Using the unnamed code with r2SCAN, the formation energy, band gap and Debye temperature were calculated for 10 crystals that contain oxygen, and the table below presents them side by side. The mean atomic mass given in the table is not a result of the calculations but follows directly from the chemical formula.

```
crystal       structure  formation energy (eV/atom)  mean atomic mass (u)  band gap (eV)  elastic Debye temperature (K)
KLaZr2O6          Fm-3m                      -3.380                 45.64            3.0                            572
SiO2              I-42d                      -3.021                 20.03            6.6                            495
MgTa2O6            Amm2                      -2.895                 53.58            4.3                            243
SiO2             rutile                      -2.879                 20.03            6.5                           1209
Sc2AsPO8          I-4m2                      -2.820                 26.98            5.0                            664
Sr3MgO4          P4/mmm                      -2.789                 43.90            3.7                            480
BaNbSbO6           P312                      -2.552                 49.78            3.1                            358
MgZnO2             Cmmm                      -2.219                 30.42            2.6                            431
ScGa11Ge6O30         P1                      -2.032                 35.99            3.5                            535
Sn9Pb3O16          C222                      -1.279                 69.50            0.5                            214
```

On the whole, the mean atomic mass and the Debye temperature move in opposite directions: where the mean atomic mass is higher, the Debye temperature is mostly lower, with some exceptions. KLaZr2O6 and MgZnO2 run against this tendency. KLaZr2O6 has the higher mean atomic mass (45.64 u against 30.42 u), while its Debye temperature of 572 K is higher than the 431 K of MgZnO2. The two ends of the table in Debye temperature are SiO2 (rutile), with 1209 K, and Sn9Pb3O16, with 214 K, the former having the highest Debye temperature and the latter the lowest Debye temperature.